## Calculated band gaps for crystals with the spinel structure that contain oxygen

In the following table, 11 crystals with the spinel structure that contain oxygen are compared by their band gaps. These values come from calculations with GLLB-SC in GPAW 26.7.0. Before these calculations, the crystal structures were relaxed with PBEsol, which is another method. It should be said that the mean atomic mass is taken from the formula and not from the calculations.

```
crystal  band gap (eV)  mean atomic mass (u)
MgRh2O4          2.570                  42.0
ZnIn2O4          3.132                  51.3
ZnGa2O4          4.684                  38.4
CdAl2O4          5.054                  32.9
Mg2GeO4          6.090                  26.5
MgGa2O4          6.098                  32.5
ZnAl2O4          6.732                  26.2
Mg2TiO4          7.123                  22.9
Li2WO4           7.164                  37.4
Mg2SiO4          8.703                  20.1
MgAl2O4          8.942                  20.3
```

Crystals with a higher mean atomic mass mostly have a smaller band gap, although this is a tendency and not a strict rule. An exception is Li2WO4: its mean atomic mass is higher than that of Mg2GeO4 (37.4 u against 26.5 u), yet its band gap is larger (7.164 eV against 6.090 eV). The series ZnAl2O4 6.732 eV, ZnGa2O4 4.684 eV, ZnIn2O4 3.132 eV changes only one element, which moves down a group of the periodic table. The band gap decreases at each step. Of the crystals in the table, MgAl2O4 has the largest band gap, at 8.942 eV, and MgRh2O4 has the smallest band gap, at 2.570 eV.